Calculated values of density of states near the Fermi level, formation energy and mean nearest-neighbour distance are tabulated for 6 crystals of space group P422. The method is PBE and the program CP2K 2026.2. The mean atomic mass needs no calculation beyond the formula itself.

```
crystal  DOS within 0.2 eV of the Fermi level (states/eV per atom)  formation energy (eV/atom)  mean nearest-neighbour distance (Å)  mean atomic mass (u)
TaSnS8                                                         0.2                      -0.265                               2.2382                    56
TaVS8                                                          0.3                      -0.482                               2.2618                    49
TaWS8                                                          0.3                      -0.403                               2.3280                    62
TaWSe8                                                         0.3                      -0.340                               2.6474                   100
TaWTe8                                                         0.4                      -0.115                               2.8736                   139
ZrWTe8                                                         0.3                      -0.244                               2.8905                   130
```

The mean nearest-neighbour distance and the mean atomic mass tend to rise together. Compare TaVS8 with TaSnS8: the mean nearest-neighbour distance is 2.2618 Å and 2.2382 Å respectively, so TaVS8 has the larger mean nearest-neighbour distance, yet its mean atomic mass is lower (49 u against 56 u).